# The electron affinity, band gap and ionisation energy of sheets that contain oxygen

What follows is a table of electron affinity, band gap and ionisation energy for 15 sheets that contain oxygen, all of it calculated with r2SCAN+rVV10 in VASP 6.6.1. The structures themselves come from an earlier relaxation with r2SCAN+D3(BJ).

```
crystal	form	electron affinity (eV)	band gap (eV)	ionisation energy (eV)
AlHO2	4 layers	0.8	5.2	6.0
SbPO4	single layer	2.0	5.0	7.0
Ge3Sb2O9	single layer	2.0	4.7	6.7
As2O3	2 layers	2.1	4.2	6.2
LaIO	single layer	3.0	3.9	6.9
SbAsO4	2 layers	2.8	3.9	6.7
ZrMo2O8	single layer	5.5	3.7	9.2
CdMoTeO6	2 layers	4.9	3.4	8.3
ZnCdH4O4	2 layers	1.6	2.7	4.3
AgBiCl2O	single layer	3.6	1.3	5.0
Tl2O	4 layers	3.9	1.0	4.9
Bi2S2O	2 layers	4.2	0.9	5.1
LuBiS2O	2 layers	4.2	0.8	4.9
SnO	3 layers	3.8	0.6	4.4
VClO	2 layers	5.6	0.2	5.8
```

The largest electron affinity in the table belongs to VClO, at 5.6 eV, and the smallest to AlHO2, at 0.8 eV. As a rule of thumb, the band gap and the electron affinity pull in opposite directions here: where the band gap is larger, the electron affinity tends to be smaller. The tendency does not hold for ZrMo2O8 compared with SnO. Although the band gap of ZrMo2O8 is larger (3.7 eV against 0.6 eV), its electron affinity, 5.5 eV, is larger than the 3.8 eV of SnO. If I separate the 3 crystals that contain antimony from the others, their mean electron affinity comes to 2.3 eV, compared with 3.6 eV.